**The band gaps of crystals of four elements**

Using VASP 6.6.1 at the mTASK level, we calculated the band gaps of 12 crystals of four elements. The table summarizes the results. Prior relaxation of the structures used r2SCAN. Unlike the other columns, the mean atomic mass comes directly from the formula, not from the calculations.

```
crystal,mean atomic mass (u),band gap (eV)
NbSi2GeO8 (Pm),29.14,0.0
Tl2CuAgTe4 (I-4),136.32,0.0
Al3WMo2O12 (C2/m),36.04,0.0
CuAgSb2O4 (Pmn2_1),59.87,0.4
CuAg2AsS4 (I-4),60.31,1.1
LiTiAlPd (F-43m),47.05,1.2
Zn2GaAgSe4 (I-42m),78.03,2.2
HfSi2GeO8 (Pm),36.27,3.5
Ba2TaBiO6 (R-3),76.06,3.5
Ba2TiSnO6 (P4mm),53.72,3.7
Ba2LaNbO6 (C2/m),60.25,4.4
Sr2TaAlO6 (Fm-3m),47.92,4.9
```

CuAgSb2O4 (mean atomic mass 59.87 u, band gap 0.4 eV) and Ba2LaNbO6 (mean atomic mass 60.25 u, band gap 4.4 eV) match in mean atomic mass but not in band gap. The data give no clear link between the mean atomic mass and the band gap. Averaged over the 3 crystals that contain barium, the band gap is 3.9 eV. The remaining crystals average 1.5 eV.